### Calculated band gaps for crystals of three elements

Let's look at 8 crystals of three elements. We use VASP with G0W0@PBE to calculate their band gaps, and the table sums them up. Before these calculations, we relax the crystal structures with a different method, PBEsol. The formula alone fixes the mean atomic mass, so that column needs no calculation.

```
crystal      structure  mean atomic mass (u)  band gap (eV)
ZrHf3O8           Amm2                 62.89            6.1
Li4NCl            R-3m                 12.87            3.0
Ca2TeSe         P4/mmm                 71.68            3.0
Be4Te3Se         P-43m                 62.23            2.7
NaMgAs          P4/nmm                 40.74            1.9
YGaN2            P-4m2                 46.66            1.2
CaMgGe    half-Heusler                 45.67            1.1
FePI            Pmn2_1                 71.24            0.7
```

- If we plot band gap against mean atomic mass for these crystals, we get no clear pattern.
- ZrHf3O8 has the largest band gap in the table, 6.1 eV, and FePI has the smallest, 0.7 eV.
- The mean atomic mass doesn't separate ZrHf3O8 from Be4Te3Se (62.89 u against 62.23 u), but the band gap does: 6.1 eV against 2.7 eV.